Films with (101) faces: density of states near the Fermi level and work function

The table lists the density of states near the Fermi level and work function of 14 films with (101) faces, all calculated with PBEsol in GPAW. We take the geometries from an earlier relaxation with PBE.

\begin{tabular}{lrrrr}
\hline
crystal & crystal structure & film & DOS within 0.2 eV of the Fermi level (states/eV per atom) & work function (eV) \\
\hline
KFe2As2(101) & I4/mmm & 3.6 Å & 0.655 & 4.255 \\
ZrH(101) & P4\_2/mmc & 5.4 Å & 1.061 & 3.964 \\
Cu4SO3(101) & – & 10 Å, S at the surface & 0.474 & 5.148 \\
Hf2Ga(101) & I4/mcm & 4.2 Å & 1.265 & 3.987 \\
RhPb2(101) & I4/mcm & 4.5 Å & 0.857 & 4.141 \\
ZnIn2(101) & I4/mcm & 10.9 Å & 0.495 & 4.082 \\
Ni2B(101) & I4/mcm & 8.1 Å & 0.634 & 4.960 \\
Cu4SeO3(101) & – & 10 Å, Se at the surface & 0.484 & 4.814 \\
TiAl(101) & P4/mmm & 13.9 Å & 1.119 & 4.348 \\
TaSi2(101) & I4/mmm & 9.1 Å & 0.510 & 4.894 \\
BaRu2As2(101) & I4/mmm & 11.9 Å & 0.679 & 4.239 \\
BaCr2As2(101) & I4/mmm & 11.8 Å & 0.707 & 4.024 \\
CuO(101) & P4\_2/mmc & 10.3 Å & 0.606 & 5.145 \\
AgAu(101) & P4/mmm & 9.6 Å & 0.294 & 4.943 \\
\hline
\end{tabular}

At the top of the range in work function stands Cu4SO3(101) with 5.148 eV. At the bottom stands ZrH(101) with 3.964 eV. On the whole, the density of states near the Fermi level falls as the work function rises: where the work function is larger, the density of states near the Fermi level is mostly lower. Compare TiAl(101) with ZnIn2(101): the work function of TiAl(101), 4.348 eV, exceeds that of ZnIn2(101), 4.082 eV, yet the density of states near the Fermi level of TiAl(101), 1.119 states/eV per atom, is higher than the 0.495 states/eV per atom of ZnIn2(101). With almost equal work function (3.987 eV for Hf2Ga(101), 4.024 eV for BaCr2As2(101)), the two crystals still reach quite different values of density of states near the Fermi level, 1.265 states/eV per atom and 0.707 states/eV per atom.